Computed minimum direct gaps of selected crystals that contain yttrium

This table collects calculated minimum direct gaps for 6 crystals that contain yttrium. The calculations were carried out in VASP with rMGGAC. Before these calculations, the structures were relaxed using a different method, r2SCAN. Unlike the other columns, the mean atomic mass comes straight from the formula rather than from the calculations.

```
crystal,mean atomic mass (u),minimum direct gap (eV)
Y2CuPSe2 (I-4m2),72,1.33
Y2S3 (P-3m1),55,2.84
YAgSe2 (P3m1),89,2.80
YBiO3 (P-3m1),69,2.82
YAgS2 (P3m1),65,3.13
YAgTe2 (P3m1),113,2.29
```

Looking at the minimum direct gap, the two ends of the range are YAgS2 at 3.13 eV and Y2CuPSe2 at 1.33 eV. In most cases a larger minimum direct gap goes with a lower mean atomic mass. YAgSe2 and Y2CuPSe2 are a case where the tendency fails, since YAgSe2 has the larger minimum direct gap (2.80 eV compared with 1.33 eV) but a mean atomic mass that is higher (89 u compared with 72 u). Although the minimum direct gap of Y2S3 (2.84 eV) is very close to that of YAgSe2 (2.80 eV), the mean atomic mass is quite different: 55 u against 89 u. In the series YAgS2 3.13 eV, YAgSe2 2.80 eV, YAgTe2 2.29 eV, only one element changes, moving down its group, and the minimum direct gap falls at each step.